This table contains densities of states near the Fermi level of 18 crystals that contain selenium, computed at the PBEsol level with CP2K. The geometries used here were obtained from an earlier relaxation with PBE+D3(BJ). The mean atomic mass was obtained from the formula, not from the calculations.

| crystal | DOS within 0.2 eV of the Fermi level (states/eV per atom) | mean atomic mass (u) |
|---|---|---|
| TiSeS (P3m1) | 0.264 | 53.0 |
| VSn2Se2S4 (P3m1) | 0.311 | 63.8 |
| NbSeS (P-3m1) | 0.877 | 68.0 |
| VWSe2N2 (P4/mmm) | 0.677 | 70.1 |
| TaNbSeS3 (P3m1) | 0.827 | 74.8 |
| NbMoSe3S (P3m1) | 0.481 | 76.3 |
| TaSn2Se2S4 (P3m1) | 0.259 | 78.3 |
| NbGaSe4 (P2/m) | 0.351 | 79.8 |
| TaMoSe2S2 (Pm) | 0.530 | 83.2 |
| TiTeSe (R3m) | 0.581 | 84.8 |
| TaWSeS3 (P3m1) | 0.403 | 90.0 |
| TaNb2Se6 (C2/m) | 0.435 | 93.4 |
| WSnSe3S (P3m1) | 0.361 | 95.3 |
| WPbSe2N2 (P4mm) | 0.347 | 96.2 |
| ZrTaSe4 (P2/m) | 0.366 | 98.0 |
| TaReSe2S2 (P3m1) | 0.754 | 98.2 |
| ReSeS (P-3m1) | 0.544 | 99.1 |
| ZrHf2Te2Se4 (C2/m) | 0.192 | 113.3 |

At the top of the range in density of states near the Fermi level stands NbSeS with 0.877 states/eV per atom. At the bottom stands ZrHf2Te2Se4 with 0.192 states/eV per atom. No consistent tendency links the mean atomic mass to the density of states near the Fermi level among the listed crystals. Among the listed crystals, 3 contain tin. Their mean density of states near the Fermi level is 0.310 states/eV per atom, compared with 0.509 states/eV per atom for the rest.